# Crystals of the WC type, net spin moment per atom, Fermi velocity and density of states near the Fermi level

This table lists the net spin moment per atom, Fermi velocity and density of states near the Fermi level of 14 crystals of the WC type, which I calculated with r2SCAN in VASP 6.6.1. All structures come from an earlier relaxation with PBEsol, and I used them as they were. The mean atomic mass is not a result of the calculations. It follows directly from each formula.

| crystal | net moment per atom (μB) | mean Fermi velocity (×10⁵ m/s) | DOS within 0.2 eV of the Fermi level (states/eV per atom) | mean atomic mass (u) |
|---|---|---|---|---|
| NiPd | 0.60 | 2.394 | 1.4 | 83 |
| HfV | 0.73 | 2.453 | 1.2 | 115 |
| NiPt | 0.57 | 3.062 | 1.2 | 127 |
| MnCo | 0.00 | 3.211 | 1.3 | 57 |
| VMn | 1.30 | 3.220 | 1.2 | 53 |
| TaCo | 0.66 | 3.340 | 0.9 | 120 |
| CoNi | 1.28 | 3.566 | 0.9 | 59 |
| VC | 0.40 | 3.795 | 0.4 | 31 |
| FeNi | 1.68 | 3.938 | 0.7 | 57 |
| FePt | 1.62 | 3.940 | 0.8 | 125 |
| CoMo | 0.45 | 3.957 | 1.0 | 77 |
| CoPt | 1.15 | 4.215 | 0.9 | 127 |
| CoRh | 1.34 | 4.702 | 0.8 | 81 |
| CoAg | 0.89 | 5.703 | 0.5 | 83 |

As a rule, the density of states near the Fermi level is lower where the Fermi velocity is higher, though not in every case. This does not hold for CoPt and VC: CoPt has the higher Fermi velocity of the two, 4.215 ×10⁵ m/s against 3.795 ×10⁵ m/s, and still the higher density of states near the Fermi level, 0.9 states/eV per atom against 0.4 states/eV per atom.

I see the same kind of exception for MnCo and HfV. With 3.211 ×10⁵ m/s, MnCo has a higher Fermi velocity than HfV with 2.453 ×10⁵ m/s, but its density of states near the Fermi level of 1.3 states/eV per atom is higher than the 1.2 states/eV per atom of HfV. The density of states near the Fermi level ranges from 0.4 states/eV per atom for VC up to 1.4 states/eV per atom for NiPd.